## The effective electron mass and density of crystals of space group P3m1

The table covers 11 crystals of space group P3m1. Its columns give the effective electron mass and density. Every value comes from a calculation with PBEsol+U in VASP 6.6.1.

```
crystal,electron mass (mₑ),density (g/cm³)
Mg3Zn3SeS5,0.2,3.33
MgCd3Se2S2,0.1,4.66
Mg2ZnCdO4,0.2,4.75
Mg2ZnCdTe4,0.1,4.75
ZnSiN2,0.3,4.95
Zn5PbS6,0.8,4.95
Cd3SnSe2S2,0.2,4.98
BeCd3Se2S2,0.1,4.99
Zn5HgS6,0.2,5.13
Zn2TeSe,0.1,5.73
Pb2SeS,0.3,6.59
```

Pb2SeS has the highest density in the table, at 6.59 g/cm³. Mg3Zn3SeS5 has the lowest, at 3.33 g/cm³. Sorting by the effective electron mass does not sort the density in any clear way. Averaged over the 4 crystals that contain magnesium, the density is 4.37 g/cm³. Averaged over the others, it is 5.33 g/cm³.

Whether all of these crystals can be made is not shown by such calculations. Some have never been more than hypothetical.